## Electron affinity, surface energy, minimum direct gap and ionisation energy of films that contain cadmium

Listed are 13 films that contain cadmium. For each, electron affinity, surface energy, minimum direct gap and ionisation energy were calculated with PBEsol, using VASP.

| crystal | crystal structure | film | electron affinity (eV) | surface energy (J/m²) | minimum direct gap (eV) | ionisation energy (eV) |
|---|---|---|---|---|---|---|
| Cd2H2BrClO2(11-20) | P3m1 | 9.2 Å | 4.21 | 0.365 | 2.635 | 6.8 |
| MgCdSe2(110) | I-42d | 4.2 Å | 3.66 | 0.362 | 2.437 | 6.1 |
| ZnCd4Se2S3(100) | Imm2 | 8.2 Å | 4.25 | 0.361 | 1.660 | 5.9 |
| Cd4HgS5(11-20) | R3m | 8.3 Å | 4.47 | 0.377 | 1.409 | 5.9 |
| ZnCd3Se4(11-20) | P3m1 | 6.3 Å | 4.02 | 0.312 | 1.846 | 5.9 |
| ZnCdSe2(11-20) | R3m | 8.3 Å | 4.15 | 0.319 | 1.580 | 5.7 |
| MgZn2CdO4(11-20) | P3m1 | 8.3 Å | 4.49 | 0.946 | 1.129 | 5.6 |
| CdHgS2(10-10) | P6_3mc | 3.6 Å | 4.35 | 0.253 | 1.207 | 5.6 |
| CdTe(11-20) | wurtzite | 13.8 Å | 3.97 | 0.239 | 1.363 | 5.3 |
| Cd3Hg2Te5(100) | I-4m2 | 4.6 Å | 3.73 | 0.196 | 1.479 | 5.2 |
| CdPbS2(11-20) | R-3m | 4.0 Å | 3.17 | 0.270 | 2.260 | 5.1 |
| SrCaCd4Sb4(010) | C2/m | 9.4 Å | 3.35 | 0.533 | 0.703 | 4.0 |
| Ba2CdAs2(100) | Cmc2_1 | 4.6 Å | 1.57 | 0.604 | 1.043 | 2.6 |

The largest minimum direct gap in the table is that of Cd2H2BrClO2(11-20) (2.635 eV), the smallest that of SrCaCd4Sb4(010) (0.703 eV). Minimum direct gap and ionisation energy tend to rise together across the table. CdPbS2(11-20) and Cd4HgS5(11-20) do not follow this tendency. The minimum direct gap of CdPbS2(11-20) is larger (2.260 eV vs. 1.409 eV), yet its ionisation energy is lower than that of Cd4HgS5(11-20) (5.1 eV vs. 5.9 eV). Another case: Cd3Hg2Te5(100) has a larger minimum direct gap than MgZn2CdO4(11-20) (1.479 eV vs. 1.129 eV), while the ionisation energy of Cd3Hg2Te5(100) (5.2 eV) is lower than that of MgZn2CdO4(11-20) (5.6 eV).